Point defects in crystals that contain oxygen compared by maximum atomic spin moment, outward shift of the neighbours and gap between filled and empty levels

Below are maximum atomic spin moment, outward shift of the neighbours and gap between filled and empty levels of 10 point defects in crystals that contain oxygen. None of the values is measured. They were computed in VASP 6.6.1 with rev-vdW-DF2.

| crystal | crystal structure | defect | max. spin moment of an atom (μB) | mean outward shift of neighbours (Å) | gap between filled and empty levels (eV) |
|---|---|---|---|---|---|
| NiH2O2 | P-3m1 | O vacancy, +0.75% biaxial strain in the (0001) plane, cell of 44 atoms | 1.597 | -1.051 | 0.500 |
| AgNO2 | Imm2 | N vacancy, cell of 31 atoms | 0.396 | -0.585 | 0.095 |
| SiGeO4 | P-4m2 | Si vacancy, cell of 23 atoms | 0.771 | -0.093 | 0.000 |
| CdH2O2 | P-3m1 | H vacancy, cell of 29 atoms | 0.346 | -0.009 | 0.000 |
| NiSnCl2O2 | Pmm2 | O vacancy (site 2 of 2), cell of 23 atoms | 1.502 | -0.005 | 0.287 |
| Mg2H2O3 | P-3m1 | H vacancy, cell of 27 atoms | 0.500 | 0.076 | 0.000 |
| As3H5O10 | P-1 | H vacancy (site 1 of 3), cell of 35 atoms | 0.501 | 0.091 | 0.164 |
| MnH2O2 | C2/m | H vacancy, cell of 29 atoms | 4.471 | 0.131 | 0.197 |
| Tl4CdCl4O | I4/mmm | Tl vacancy, cell of 29 atoms | 0.203 | 0.237 | 0.116 |
| AlCoBi2O6 | Pmm2 | O vacancy (next to 1 Al), cell of 29 atoms | 2.670 | 0.864 | 0.000 |

The gap between filled and empty levels and the outward shift of the neighbours show no clear relation in this table. For outward shift of the neighbours, the O vacancy in AlCoBi2O6 leads with 0.864 Å. The O vacancy in NiH2O2 comes last with -1.051 Å.